The table below lists 8 films with (100) faces with their surface energy, work function and density of states near the Fermi level. All values were calculated with PBEsol in VASP.

\begin{tabular}{lrrrrr}
\hline
crystal & crystal structure & film & surface energy (J/m²) & work function (eV) & DOS within 0.2 eV of the Fermi level (states/eV per atom) \\
\hline
TaWMo(100) & Fmm2 & 7.9 Å & 3.8 & 4.2 & 0.981 \\
Ti2SeS(100) & Imm2 & 4.9 Å & 1.5 & 4.0 & 0.885 \\
ZrCuSn2(100) & P4/nmm & 6.2 Å & 1.4 & 4.3 & 0.828 \\
La2InNi2(100) & P4/mbm & 3.8 Å & 1.1 & 2.5 & 0.768 \\
ScAu2(100) & I4/mmm & 5.3 Å & 1.8 & 4.0 & 0.761 \\
NbGa3(100) & I4/mmm & 5.7 Å & 1.8 & 4.5 & 0.725 \\
Ca2MgZnPd(100) & Imm2 & 8.7 Å & 0.9 & 3.3 & 0.648 \\
WMoSi2Ge2(100) & C2/m & 8.0 Å & 2.1 & 4.5 & 0.648 \\
\hline
\end{tabular}

On the whole, a larger work function tends to come with a higher surface energy. ZrCuSn2(100) and ScAu2(100) go against this tendency. With a work function of 4.3 eV, ZrCuSn2(100) is above ScAu2(100) (4.0 eV), while the surface energy of ZrCuSn2(100), 1.4 J/m², is lower than that of ScAu2(100), 1.8 J/m².